The maximum atomic spin moment and density of states near the Fermi level of crystals that contain silicon

For 12 crystals that contain silicon we tabulate the maximum atomic spin moment and density of states near the Fermi level. These are computed results, obtained with LDA using Quantum ESPRESSO. Before these calculations, the structures were relaxed using PBEsol, which is not the method used for the values here.

| crystal | max. spin moment of an atom (μB) | DOS within 0.2 eV of the Fermi level (states/eV per atom) |
|---|---|---|
| Mn3Si (Pm-3n) | 0.4 | 1.485 |
| CoNi2Ir3Si3 (I-4m2) | 0.8 | 1.076 |
| TiSiSnC (Pmm2) | 0.0 | 1.025 |
| CoSi2 (P6/mmm) | 0.0 | 0.992 |
| Sc2MnFeSi2 (P-4m2) | 1.8 | 0.989 |
| CoSi (CsCl type) | 0.3 | 0.980 |
| CoNiSi (Amm2) | 0.3 | 0.927 |
| MnSi (P2_13) | 0.7 | 0.898 |
| Fe6Si (R-3m) | 2.3 | 0.896 |
| VPtSi (half-Heusler) | 0.9 | 0.866 |
| VMn2Si (Heusler) | 0.0 | 0.834 |
| CdCoIrSi (P4mm) | 0.0 | 0.540 |

Although CoSi2 and Sc2MnFeSi2 are almost matched in density of states near the Fermi level (0.992 states/eV per atom versus 0.989 states/eV per atom), they are well apart in maximum atomic spin moment (0.0 μB versus 1.8 μB). The density of states near the Fermi level and the maximum atomic spin moment show no obvious connection across these crystals.